## A computational survey of formation energy, volume per atom and maximum atomic spin moment in crystals that contain silicon

This table collects PBE results for the formation energy, volume per atom and maximum atomic spin moment of 11 crystals that contain silicon. I performed the calculations with VASP. The mean atomic mass in the table is not a result of the calculations but follows directly from each formula.

| crystal | structure | formation energy (eV/atom) | mean atomic mass (u) | volume per atom (Å³) | max. spin moment of an atom (μB) |
|---|---|---|---|---|---|
| YNi2Si | P6_3/mmc | -0.681 | 59 | 14.78 | 0.00 |
| La3Ni8Si6 | Fmmm | -0.680 | 62 | 15.36 | 0.00 |
| Zr2Ni3Si | P6_3/mmc | -0.644 | 64 | 14.22 | 0.00 |
| La2Co3Si2Ge3 | Ibam | -0.634 | 73 | 17.04 | 0.58 |
| Ta4Co4Si7 | I4/mmm | -0.630 | 77 | 13.05 | 0.00 |
| Hf4NiSi | P4/mcc | -0.511 | 133 | 18.36 | 0.00 |
| V3MnFe4Co4Si4 | P-43m | -0.468 | 49 | 11.21 | 2.93 |
| MgCo4Ni2Si6 | Cmmm | -0.453 | 42 | 12.01 | 0.13 |
| Mn3Ni12Pt8Si6 | Fm-3m | -0.364 | 90 | 13.47 | 3.88 |
| Fe5Si2B | I4/mcm | -0.350 | 43 | 10.41 | 1.91 |
| Co6NiAg6Si2 | Fd-3m | 0.365 | 74 | 14.21 | 1.19 |

As a rule, though not without exceptions, the crystals with a larger maximum atomic spin moment are also those whose formation energy is higher. An exception is found for La2Co3Si2Ge3 and Hf4NiSi: the maximum atomic spin moment of La2Co3Si2Ge3 is larger (0.58 μB against 0.00 μB), yet its formation energy is lower (-0.634 eV/atom against -0.511 eV/atom). Measured volumes are usually slightly smaller than those from PBE, so measured densities are usually slightly higher.